# Formation energy, density of states near the Fermi level, density and mean nearest-neighbour distance of crystals that contain thorium

Each row of the table is one of 12 crystals that contain thorium, and the columns give the formation energy, density of states near the Fermi level, density and mean nearest-neighbour distance. These values were obtained by calculation with r2SCAN+SOC in the unnamed code.

```
crystal             formation energy (eV/atom)  DOS within 0.2 eV of the Fermi level (states/eV per atom)  density (g/cm³)  mean nearest-neighbour distance (Å)
ThCu2Si2 (P4/nmm)                      -0.5570                                                      0.247              8.3                               2.5415
ThCu2Ge2 (P4/nmm)                      -0.5161                                                      0.259              9.5                               2.5763
ThCu2Pb2 (P4/nmm)                      -0.1271                                                      0.291             11.6                               2.7461
ThP2 (P4/nmm)                          -1.1724                                                      0.400              7.4                               2.8666
ThSbTe (P4/nmm)                        -1.2135                                                      0.413              8.8                               3.2421
ThPt3 (Cu3Au type)                     -1.0891                                                      0.606             18.2                               2.9778
Th2Ge (I4/mcm)                         -0.6496                                                      0.642             10.6                               3.1247
Th2Si (I4/mcm)                         -0.5696                                                      0.662             10.0                               3.0900
Th2Sn (I4/mcm)                         -0.5267                                                      0.699             10.3                               3.2558
Th3Si2 (P4/mbm)                        -0.6988                                                      0.772              9.7                               2.8759
Th2Al (I4/mcm)                         -0.2802                                                      0.906              9.6                               3.1144
Th3Na (Cu3Au type)                      0.4054                                                      1.286              9.3                               3.5656
```

Of all the crystals listed, Th3Na has the highest formation energy and ThSbTe the lowest formation energy, with 0.4054 eV/atom and -1.2135 eV/atom. The density of states near the Fermi level and the formation energy do not follow each other in any clear way across these crystals. In Th2Si -0.5696 eV/atom, Th2Ge -0.6496 eV/atom, Th2Sn -0.5267 eV/atom, a single element moves down its group at each step, yet the formation energy goes up at some steps and down at others.